Calculated band gaps for crystals of space group I-42d

The band gaps shown for these 12 crystals of space group I-42d come from LDA calculations run in VASP 6.6.1. Relaxation of the crystal structures was done first, with PBEsol. The mean atomic mass is not a calculated result but follows from the formula.

| crystal | band gap (eV) | mean atomic mass (u) |
|---|---|---|
| InAgSe2 | 0.000 | 95 |
| GePbP2 | 0.000 | 85 |
| InCuSe2 | 0.000 | 84 |
| CdGeAs2 | 0.000 | 84 |
| KInSe2 | 1.212 | 78 |
| GeSe2 | 1.237 | 77 |
| LiInSe2 | 1.512 | 70 |
| GeSnP2 | 0.000 | 63 |
| AgGaS2 | 0.746 | 60 |
| CdCN2 | 2.466 | 38 |
| SiS2 | 2.859 | 31 |
| NaPN2 | 4.592 | 20 |

For the 4 crystals that contain germanium, the mean band gap comes to 0.309 eV. For the others it comes to 1.673 eV. In most cases, a crystal with a larger band gap has a lower mean atomic mass. KInSe2 has a larger band gap than GeSnP2 (1.212 eV against 0.000 eV). Its mean atomic mass, at 78 u, is nevertheless higher than the 63 u of GeSnP2.